Below are the surface energy and mean nearest-neighbour distance for 8 films with (001) faces, calculated with PET-MAD-S 1.6 as implemented in UPET.

| crystal | crystal structure | film | surface energy (J/m²) | mean nearest-neighbour distance (Å) |
|---|---|---|---|---|
| Cs2Te(001) | Pnma | 22.8 Å | 0.20 | 3.7490 |
| AlAs(001) | rock salt | 15.8 Å | 0.46 | 2.5829 |
| ReTeS(001) | F-43m | 15.1 Å | 0.59 | 2.4585 |
| TiSe(001) | Pnma | 9.4 Å | 0.96 | 2.5357 |
| Zr3CN2(001) | I4/mmm | 20.8 Å | 1.29 | 2.2782 |
| HfN(001) | rock salt | 11.2 Å | 1.44 | 2.2130 |
| ZrC(001) | rock salt | 9.3 Å | 1.82 | 2.3025 |
| TaNb2C3(001) | Immm | 19.0 Å | 3.28 | 2.1945 |

- Cs2Te(001) has the largest mean nearest-neighbour distance in the table at 3.7490 Å, while TaNb2C3(001) has the smallest at 2.1945 Å.
- On the whole, a larger mean nearest-neighbour distance goes along with a lower surface energy in this set.
- The trend breaks for TiSe(001) relative to ReTeS(001), where a larger mean nearest-neighbour distance (2.5357 Å rather than 2.4585 Å) comes with a surface energy that is higher, namely 0.96 J/m² rather than 0.59 J/m².
- For HfN(001) and TaNb2C3(001) the mean nearest-neighbour distance is practically the same (2.2130 Å and 2.1945 Å), whereas the surface energy comes out at 1.44 J/m² and 3.28 J/m² respectively.